Computed minimum direct gap and formation energy of crystals that contain aluminium

GPAW calculations with r2SCAN give the minimum direct gap and formation energy of the 12 crystals that contain aluminium listed here. Mean atomic masses derive from the chemical formulas, not from the calculations.

```
crystal,structure,minimum direct gap (eV),mean atomic mass (u),formation energy (eV/atom)
AlIn5Sb6,Cm,0.316,110.97,-0.25
AlIn3Sb2P2,Amm2,0.392,84.61,-0.30
AlIn2As3,Pm,0.754,80.23,-0.46
AlCuF4,P-43m,0.917,27.75,-2.70
Sr2NbAlO6,P4/mmm,1.444,39.11,-3.25
LiAlTe2,P3m1,1.545,72.28,-0.70
InAlN2,P-4m2,1.551,42.45,-0.77
Al5InAs5P,Cm,1.879,54.61,-0.60
AlP,wurtzite,2.915,28.98,-0.75
ScAlO3,Imma,3.987,23.99,-3.47
ZnAl2O4,spinel,4.778,26.19,-2.87
AlPO4,P6_422,6.304,20.33,-2.77
```

Crystals with a higher formation energy mostly have a higher mean atomic mass as well. One departure: AlCuF4 exceeds Sr2NbAlO6 in formation energy (-2.70 eV/atom against -3.25 eV/atom), while its mean atomic mass of 27.75 u is lower than the 39.11 u of Sr2NbAlO6.